**Density of states near the Fermi level and defect formation energy of point defects in crystals that contain selenium from calculation**

For this numerical experiment the density of states near the Fermi level and defect formation energy of 10 point defects in crystals that contain selenium were calculated with rev-vdW-DF2, using Quantum ESPRESSO 7.5, and the results are collected in the following table.

| crystal | crystal structure | defect | DOS within 0.4 eV of the Fermi level (states/eV per atom) | defect formation energy (eV) |
|---|---|---|---|---|
| HfPtSe4 | P-3m1 | Hf-on-Pt antisite, cell of 24 atoms | 0.140 | -2.1 |
| TaMoSe4 | P-6m2 | H interstitial, cell of 25 atoms | 0.270 | -0.7 |
| Ta2PdSe6 | C2/m | Pd-on-Ta antisite, cell of 27 atoms | 0.293 | 3.1 |
| NbW3Se8 | Pmm2 | W vacancy (site 3 of 3), cell of 23 atoms | 0.295 | 3.4 |
| TaWSe3S | P3m1 | Ta vacancy, cell of 23 atoms | 0.300 | 4.4 |
| TaMoTeSe3 | P3m1 | Mo-on-Se antisite (site 1 of 3), cell of 24 atoms | 0.304 | 3.5 |
| NbMoSe2S2 | P-6m2 | Mo-on-Se antisite, cell of 24 atoms | 0.462 | 3.7 |
| Ti2SeSO | P-6m2 | Ti vacancy (3-fold site), cell of 29 atoms | 0.476 | 2.5 |
| TaWSe4 | P-6m2 | Se-on-W antisite, cell of 24 atoms | 0.529 | 4.1 |
| TiMoTe2Se2 | P3m1 | Se-on-Mo antisite, cell of 24 atoms | 0.617 | 3.8 |

The density of states near the Fermi level and the defect formation energy broadly rise together: crystals whose density of states near the Fermi level is higher usually also have a higher defect formation energy. An exception to the trend appears when the Ti vacancy in Ti2SeSO is compared with the Ta vacancy in TaWSe3S. The density of states near the Fermi level of the Ti vacancy in Ti2SeSO, 0.476 states/eV per atom, is higher than that of the Ta vacancy in TaWSe3S, 0.300 states/eV per atom, and still its defect formation energy is lower, 2.5 eV against 4.4 eV. The density of states near the Fermi level spans a range from 0.140 states/eV per atom for the Hf-on-Pt antisite in HfPtSe4 up to 0.617 states/eV per atom for the Se-on-Mo antisite in TiMoTe2Se2.